The net spin moments per atom of 13 crystals that contain lead were computed in FLEUR at the PBE level and are listed here. Before these calculations, all structures had been relaxed with PBEsol. The mean atomic mass column is derived from each formula rather than computed.

```
crystal              mean atomic mass (u)  net moment per atom (μB)
Fe2Co4GePb (P4/mmm)                 78.41                      1.19
Fe4Si3Pb (R3)                       64.35                      0.52
V2SnPbO6 (Fm-3m)                    52.38                      0.07
FePdPb4 (I422)                     165.18                      0.40
BaFe2PbO6 (P4/mmm)                  55.22                      0.72
EuPbS2 (R-3m)                      105.82                      1.75
MnPb (P2_13)                       131.07                      1.55
Ti5NiPb2B (Amm2)                    80.36                      0.18
SmFe2Pb2 (I4/mmm)                  135.29                      2.13
FePdSn2Pb2 (C2)                    135.68                      0.31
Fe3Pb (Fm-3m)                       93.68                      1.65
Co3NiSiPb (P3m1)                    78.46                      0.39
HgOs4Pb (P-6m2)                    194.78                      0.27
```

Sorting by the net spin moment per atom leaves the mean atomic mass without a clear pattern. The net spin moment per atom ranges from 0.07 μB for V2SnPbO6 to 2.13 μB for SmFe2Pb2.